### Calculated maximum atomic spin moment and maximum gap near the Fermi level of point defects in crystals that contain sulfur

For 7 point defects in crystals that contain sulfur, the maximum atomic spin moment and maximum gap near the Fermi level were calculated with HSEsol, using VASP, and are collected in the table below. All crystal structures had first been relaxed with PBEsol, and the calculations start from these.

<table>
<tr><th>crystal</th><th>crystal structure</th><th>defect</th><th>max. spin moment of an atom (μB)</th><th>max. gap near the Fermi level (eV)</th></tr>
<tr><td>FePS3</td><td>–</td><td>P vacancy, sheet, cell of 29 atoms</td><td>0.58</td><td>1.061</td></tr>
<tr><td>LiGaS2</td><td>P3m1</td><td>Li-on-Ga antisite, cell of 36 atoms</td><td>0.54</td><td>1.423</td></tr>
<tr><td>KNiPS4</td><td>P4_2/mnm</td><td>Ba-doped, cell of 28 atoms</td><td>0.47</td><td>1.429</td></tr>
<tr><td>Sb2S2IBr</td><td>–</td><td>25% Se, sheet</td><td>0.20</td><td>1.783</td></tr>
<tr><td>Li3BiS3</td><td>R3c</td><td>25% Pb</td><td>0.19</td><td>2.400</td></tr>
<tr><td>W2Se3S</td><td>–</td><td>25% As, sheet</td><td>0.15</td><td>1.538</td></tr>
<tr><td>LiAlS2</td><td>P3m1</td><td>S-on-Li antisite, cell of 36 atoms</td><td>0.03</td><td>1.737</td></tr>
</table>

The maximum atomic spin moment ranges from 0.03 μB for the S-on-Li antisite in LiAlS2 to 0.58 μB for the P vacancy in FePS3. Crystals with a larger maximum atomic spin moment tend to have a smaller maximum gap near the Fermi level, though not without exception. Not every pair follows the tendency. Sb2S2IBr with 25% Se has the larger maximum atomic spin moment (0.20 μB, compared with 0.15 μB for W2Se3S with 25% As), yet its maximum gap near the Fermi level is larger (1.783 eV, compared with 1.538 eV).